For 11 films with (0001) faces, density of states near the Fermi level and work function were calculated with LDA, using SIESTA. The results are tabulated below. Structures were relaxed beforehand with PBE.

```
crystal	crystal structure	film	DOS within 0.2 eV of the Fermi level (states/eV per atom)	work function (eV)
WMo3(0001)	R-3m	3.7 Å	1.4	3.9
Ru(0001)	hcp	8.6 Å	1.3	5.1
Co3Mo(0001)	P6_3/mmc	8.2 Å	1.2	5.1
TaW3(0001)	R-3m	5.6 Å	1.0	3.9
Co(0001)	hcp	18.1 Å	0.9	5.0
WPb2(0001)	P6_222	12.7 Å	0.8	4.3
TaSi2(0001)	P6_222	11.0 Å	0.7	4.3
Li3Al2(0001)	R-3m	4.7 Å	0.6	2.3
Cu2Pd(0001)	–	13 Å, Pd at the surface	0.4	5.7
Cu(0001)	–	13 Å, Cu at the surface	0.3	5.1
GeSn(0001)	R-3m	21.5 Å, H-capped	0.0	4.6
```

In this set, work function does not follow density of states near the Fermi level in any clear way. Work function is largest for Cu2Pd(0001), at 5.7 eV, and smallest for Li3Al2(0001), at 2.3 eV.